Computed Debye temperature and mean nearest-neighbour distance for a set of crystals of space group Pm

We calculate the Debye temperature and mean nearest-neighbour distance of 7 crystals of space group Pm with MACE-MPA-0, using MACE, and collect the results in the table below.

```
crystal	elastic Debye temperature (K)	mean nearest-neighbour distance (Å)
PdPt2IrSi4	354	2.432
Si2GeSnO8	790	1.854
Ni4Si3Ge	471	2.298
CoNi2RuGe4	366	2.390
ZrTi3Si2Ge2	509	2.555
ZrHfTi4N6	661	2.151
Sc4AlIn3N8	631	2.227
```

Of all entries, ZrTi3Si2Ge2 shows the largest mean nearest-neighbour distance (2.555 Å) and Si2GeSnO8 the smallest (1.854 Å). Sort the table by Debye temperature, and the mean nearest-neighbour distance mostly decreases along it. ZrTi3Si2Ge2 and CoNi2RuGe4 go against the tendency. The Debye temperature of ZrTi3Si2Ge2 is higher (509 K, compared with 366 K), and still its mean nearest-neighbour distance is larger: 2.555 Å compared with 2.390 Å.